For 6 crystals of three elements I calculated the c-axis phonon-limited hole mobility at 300 K, c-axis phonon-limited electron mobility at 300 K and elastic constant C12 with PBEsol, using Quantum ESPRESSO, and collected the results below. Mobilities combine HSE06 bands (VASP) with GGA electron–phonon couplings (Quantum ESPRESSO).

```
crystal          c-axis phonon-limited hole mobility at 300 K (cm²/(V s))  c-axis phonon-limited electron mobility at 300 K (cm²/(V s))  C12 (GPa)
NaYSe2 (R-3m)                                                       10.36                                                         31.13       24.4
BPSe4 (I-4)                                                        328.24                                                         74.19       -0.3
CdZnS2 (R3m)                                                        20.12                                                        430.80       49.3
ScGaN2 (R3m)                                                        11.54                                                        649.57      110.6
ScGa2N3 (I-4m2)                                                    102.49                                                        990.75       64.1
GaAlN2 (R3m)                                                        15.98                                                       1319.71      120.2
```

The highest elastic constant C12 belongs to GaAlN2 (120.2 GPa), the lowest to BPSe4 (-0.3 GPa). As a rule, though with exceptions, the elastic constant C12 is higher where the c-axis phonon-limited electron mobility at 300 K is higher.

BPSe4 and NaYSe2 go against this. BPSe4 has the higher c-axis phonon-limited electron mobility at 300 K of the two (74.19 cm²/(V s) against 31.13 cm²/(V s)), yet its elastic constant C12 is lower: -0.3 GPa against 24.4 GPa. Mean elastic constant C12: 98.3 GPa for the 3 crystals that contain gallium, 24.5 GPa for all others.